Calculated values: elastic constant C11, Young's modulus and bulk modulus of crystals of the CsCl type

Calculations with AM05, performed in SIESTA, provide the elastic constant C11, Young's modulus and bulk modulus of the 15 crystals of the CsCl type shown below.

```json
[
  {"crystal": "AlCo", "C11 (GPa)": 306.2, "Young's modulus (GPa)": 300.8, "bulk modulus (GPa)": 195},
  {"crystal": "FeCo", "C11 (GPa)": 311.1, "Young's modulus (GPa)": 278.2, "bulk modulus (GPa)": 228},
  {"crystal": "AlRh", "C11 (GPa)": 314.3, "Young's modulus (GPa)": 264.5, "bulk modulus (GPa)": 212},
  {"crystal": "LuAu", "C11 (GPa)": 163.4, "Young's modulus (GPa)": 124.2, "bulk modulus (GPa)": 115},
  {"crystal": "ScAg", "C11 (GPa)": 119.7, "Young's modulus (GPa)": 95.4, "bulk modulus (GPa)": 94},
  {"crystal": "MgAg", "C11 (GPa)": 91.5, "Young's modulus (GPa)": 91.0, "bulk modulus (GPa)": 71},
  {"crystal": "LiAu", "C11 (GPa)": 79.0, "Young's modulus (GPa)": 59.2, "bulk modulus (GPa)": 73},
  {"crystal": "SrHg", "C11 (GPa)": 62.8, "Young's modulus (GPa)": 55.2, "bulk modulus (GPa)": 46},
  {"crystal": "SrTl", "C11 (GPa)": 42.5, "Young's modulus (GPa)": 45.3, "bulk modulus (GPa)": 28},
  {"crystal": "SrCd", "C11 (GPa)": 43.5, "Young's modulus (GPa)": 45.0, "bulk modulus (GPa)": 30},
  {"crystal": "HfAu", "C11 (GPa)": 167.8, "Young's modulus (GPa)": 44.7, "bulk modulus (GPa)": 166},
  {"crystal": "SrMg", "C11 (GPa)": 30.3, "Young's modulus (GPa)": 32.8, "bulk modulus (GPa)": 21},
  {"crystal": "CsCl", "C11 (GPa)": 37.0, "Young's modulus (GPa)": 24.1, "bulk modulus (GPa)": 17},
  {"crystal": "CsAu", "C11 (GPa)": 20.7, "Young's modulus (GPa)": 22.5, "bulk modulus (GPa)": 14},
  {"crystal": "CsBr", "C11 (GPa)": 30.8, "Young's modulus (GPa)": 21.6, "bulk modulus (GPa)": 14}
]
```

Crystals with a higher elastic constant C11 generally have a higher bulk modulus as well. The tendency does not hold for AlRh and FeCo: AlRh has the higher elastic constant C11 of the two, 314.3 GPa against 311.1 GPa, but its bulk modulus, 212 GPa, is lower than that of FeCo, 228 GPa. Averaged over the 3 crystals that contain caesium, the elastic constant C11 is 29.5 GPa. The remaining crystals give a mean of 144.3 GPa.